The table below lists 14 crystals of space group Cm with their effective electron mass and band gap, all of them calculated with PBEsol+D3(BJ) in SIESTA. Before any of this, the structures had been relaxed with a different method, PBE. Band gaps calculated with PBEsol+D3(BJ) usually come out smaller than measured ones.

```
crystal         electron mass (mₑ)  band gap (eV)
AlGa2In3N6                    0.09          0.611
Mg4ZnHg3Te6Se2                0.08          0.779
AlGa2In3P6                    0.10          0.830
Mg4Zn3HgTe6Se2                0.11          1.183
In2SiGeO7                     0.27          2.055
Na4SiGeS5O                    0.51          2.082
Zn2Al3GaO8                    0.29          2.229
Na4SiGeS6                     1.40          2.231
Na4SiGeS4O2                   0.42          2.425
CsCuH4SO5                     1.04          2.558
Na4SiGeSO5                    0.43          2.690
CsAgH4SO5                     1.03          2.982
CsKH4SO5                      0.99          3.702
MgBe3O4                       0.46          5.302
```

If you run down the column, Na4SiGeS6 has the largest effective electron mass at 1.40 mₑ, and Mg4ZnHg3Te6Se2 has the smallest at 0.08 mₑ. The band gap and the effective electron mass go the same way on the whole, in that the larger the one, the larger the other, as a rule rather than without fail.

Compare MgBe3O4 with Na4SiGeS6. The band gap is larger for MgBe3O4 (5.302 eV against 2.231 eV), but the effective electron mass of MgBe3O4 is smaller (0.46 mₑ against 1.40 mₑ). The band gap of Zn2Al3GaO8 is 2.229 eV and that of Na4SiGeS6 is 2.231 eV, about the same. Their effective electron masses, though, come out quite different: 0.29 mₑ and 1.40 mₑ.